**Ionisation energy and band gap for a set of films with (001) faces**

The table below lists the ionisation energy and band gap of 12 films with (001) faces, all of which were calculated with SCAN in VASP. Structural relaxation had already been carried out with r2SCAN before these values were calculated.

| crystal | crystal structure | film | ionisation energy (eV) | band gap (eV) |
|---|---|---|---|---|
| PbO2(001) | rutile | 5.1 Å | 6.65 | 0.438 |
| PbSe(001) | rock salt | 15.4 Å | 4.64 | 0.931 |
| BaO(001) | rock salt | 8.2 Å | 3.21 | 2.418 |
| BiVO4(001) | I4_1/a | 11.6 Å | 7.54 | 2.434 |
| MgC2(001) | I4/mmm | 14.1 Å | 7.06 | 2.489 |
| GeO2(001) | P4_12_12 | 7.2 Å | 8.35 | 2.734 |
| MgSe(001) | rock salt | 5.4 Å | 5.82 | 3.029 |
| ZrTiO4(001) | P2_1 | 5.1 Å | 4.88 | 3.104 |
| TaAlO4(001) | P2/c | 4.9 Å | 7.08 | 3.119 |
| BiPO4(001) | Cmcm | 14.4 Å | 7.54 | 4.175 |
| CaBr2(001) | rutile | 6.6 Å | 6.49 | 4.680 |
| RbF(001) | rock salt | 17.2 Å | 6.06 | 5.716 |

Among these crystals, GeO2(001) has the highest ionisation energy, at 8.35 eV, while BaO(001) has the lowest, at 3.21 eV. The band gap and the ionisation energy do not appear to be connected in any clear way for these crystals. The ionisation energy of ZrTiO4(001) and of TaAlO4(001) differs clearly (4.88 eV and 7.08 eV) even though their band gap is nearly identical (3.104 eV and 3.119 eV).